Below are the mean nearest-neighbour distance, density of states near the Fermi level and work function of 10 films with (11-20) faces. All values come from LDA calculations run in GPAW.

```
crystal,crystal structure,film,mean nearest-neighbour distance (Å),DOS within 0.2 eV of the Fermi level (states/eV per atom),work function (eV)
Co2NiGe2(11-20),P3m1,3.8 Å,2.330,1.198,4.949
MoP(11-20),WC type,6.4 Å,2.377,0.754,4.802
AuSn(11-20),NiAs type,6.5 Å,2.773,0.692,4.646
PtTe2(11-20),CdI2 type,4.1 Å,2.522,0.533,4.434
SrLaGe4(11-20),P6/mmm,8.7 Å,2.731,0.508,3.714
BaSi2(11-20),P6/mmm,6.1 Å,2.718,0.471,3.470
LuAuGe(11-20),P6_3mc,4.3 Å,2.712,0.442,4.503
Ge3C(11-20),R3m,5.4 Å,2.073,0.437,4.883
TlPb(11-20),–,"10 Å, Pb at the surface",3.272,0.416,4.028
ZnCu(11-20),R-3m,7.8 Å,2.455,0.283,4.371
```

Co2NiGe2(11-20) has the largest work function, 4.949 eV, while BaSi2(11-20) has the smallest, 3.470 eV. Across the table, the work function tends to be smaller in crystals whose mean nearest-neighbour distance is larger. The tendency does not hold for AuSn(11-20) and ZnCu(11-20). Although the mean nearest-neighbour distance of AuSn(11-20), 2.773 Å, is larger than that of ZnCu(11-20), 2.455 Å, its work function of 4.646 eV is larger than the 4.371 eV of ZnCu(11-20). The mean nearest-neighbour distance hardly differs between BaSi2(11-20) (2.718 Å) and LuAuGe(11-20) (2.712 Å), while the work function does: 3.470 eV against 4.503 eV.